Below you'll find 9 crystals of four elements with their volume per atom and density. These are calculated values. The method was PBEsol, run in VASP. Unlike the other columns, the mean atomic mass is fixed by the formula.

| crystal | volume per atom (Å³) | density (g/cm³) | mean atomic mass (u) |
|---|---|---|---|
| ZnCd2Hg2Se5 (Imm2) | 27.293 | 6.609 | 108.6 |
| Al3Ga4InSb8 (R3m) | 29.592 | 5.081 | 90.5 |
| Zr2PdWSi4 (Pm) | 15.680 | 7.745 | 73.1 |
| Ga2InSbN2 (I-4m2) | 17.657 | 6.333 | 67.3 |
| Zr2TiTaSi4 (Pmm2) | 16.230 | 6.697 | 65.5 |
| TiNb2PdSi4 (Pm) | 14.793 | 6.349 | 56.6 |
| Co2Ni2RuSi10 (I4mm) | 13.095 | 5.218 | 41.1 |
| NaYZr2O6 (Pmm2) | 14.606 | 4.438 | 39.0 |
| Ti2SiCN2 (P3m1) | 9.014 | 5.031 | 27.3 |

The volume per atom of Al3Ga4InSb8 is the largest here, 29.592 Å³. The volume per atom of Ti2SiCN2 is the smallest, 9.014 Å³. Crystals with a larger volume per atom mostly have a higher mean atomic mass as well. It is a tendency, not a strict rule. Compare Al3Ga4InSb8 with ZnCd2Hg2Se5. Al3Ga4InSb8 has the larger volume per atom of the two, 29.592 Å³ against 27.293 Å³. Its mean atomic mass is still lower, 90.5 u against 108.6 u. Split the table by whether the crystals contain silicon. The 5 that do average 13.762 Å³ in volume per atom, the others 22.287 Å³.